The table below lists 12 films with (11-20) faces with their surface energy, mean nearest-neighbour distance, band gap and electron affinity, all calculated with PBEsol in VASP.

| crystal | crystal structure | film | surface energy (J/m²) | mean nearest-neighbour distance (Å) | band gap (eV) | electron affinity (eV) |
|---|---|---|---|---|---|---|
| In2AsN(11-20) | P3m1 | 7.7 Å | 0.3 | 2.24 | 0.4 | 4.6 |
| GaIn4As2P3(11-20) | R3m | 6.2 Å | 0.6 | 2.51 | 0.5 | 4.7 |
| Cd2AsCl(11-20) | P3m1 | 6.7 Å | 0.2 | 2.55 | 1.0 | 4.3 |
| AlGa3As2P2(11-20) | R3m | 7.9 Å | 0.8 | 2.37 | 1.0 | 4.2 |
| AlGa2InSb4(11-20) | P3m1 | 4.4 Å | 0.4 | 2.63 | 1.3 | 3.8 |
| AlGa2SbAs2(11-20) | P3m1 | 4.1 Å | 0.5 | 2.44 | 1.5 | 3.7 |
| AlInSbP(11-20) | P3m1 | 4.2 Å | 0.5 | 2.43 | 1.7 | 3.7 |
| MgCdTe2(11-20) | R3m | 11.4 Å | 0.3 | 2.76 | 1.8 | 3.8 |
| SrCeO3(11-20) | P3m1 | 3.8 Å | 0.8 | 2.15 | 2.0 | 2.5 |
| ZnTe(11-20) | wurtzite | 8.6 Å | 0.3 | 2.58 | 2.1 | 3.2 |
| LaYS3(11-20) | P3m1 | 9.0 Å | 0.7 | 2.66 | 2.2 | 2.7 |
| Al3GaO6(11-20) | R-3 | 7.3 Å | 1.7 | 1.81 | 3.0 | 4.3 |

As a rule of thumb for this table, the larger the electron affinity, the smaller the band gap, although the trend is not strict. The trend does not hold for Al3GaO6(11-20) and AlGa2SbAs2(11-20). The electron affinity is 4.3 eV for Al3GaO6(11-20) and 3.7 eV for AlGa2SbAs2(11-20), while the band gap is 3.0 eV for Al3GaO6(11-20), which is larger than the 1.5 eV of AlGa2SbAs2(11-20).